**Calculated defect formation energy, density of states near the Fermi level and maximum shift of a host atom for point defects in crystals that contain tellurium**

Calculations with PBE+D3(BJ) in VASP give the defect formation energy, density of states near the Fermi level and maximum shift of a host atom shown here. The set holds 6 point defects in crystals that contain tellurium.

```
crystal,crystal structure,defect,defect formation energy (eV),DOS within 0.4 eV of the Fermi level (states/eV per atom),max. shift of a host atom (Å)
Hg2Sb2Te5,P-3m1,"F interstitial, cell of 37 atoms",-1.63,0.3,0.8
HfTiTe4,P-3m1,"H interstitial, cell of 25 atoms",0.48,0.4,0.3
CdGe2SnTe2,R3m,"Sn-on-Te antisite (next to 3 Cd), cell of 24 atoms",0.88,0.3,2.0
HfTeS,P-6m2,"Te-on-S antisite, cell of 24 atoms",1.20,0.6,0.2
ReMoTeS3,P3m1,"Re interstitial, cell of 25 atoms",2.92,0.3,1.6
TaWTeSe3,P3m1,"W vacancy, cell of 23 atoms",4.49,0.8,0.1
```

In most cases, the maximum shift of a host atom is smaller when the density of states near the Fermi level is higher. This is a tendency, not a law. All defects here are neutral. Energies refer to atoms exchanged with the pure elements.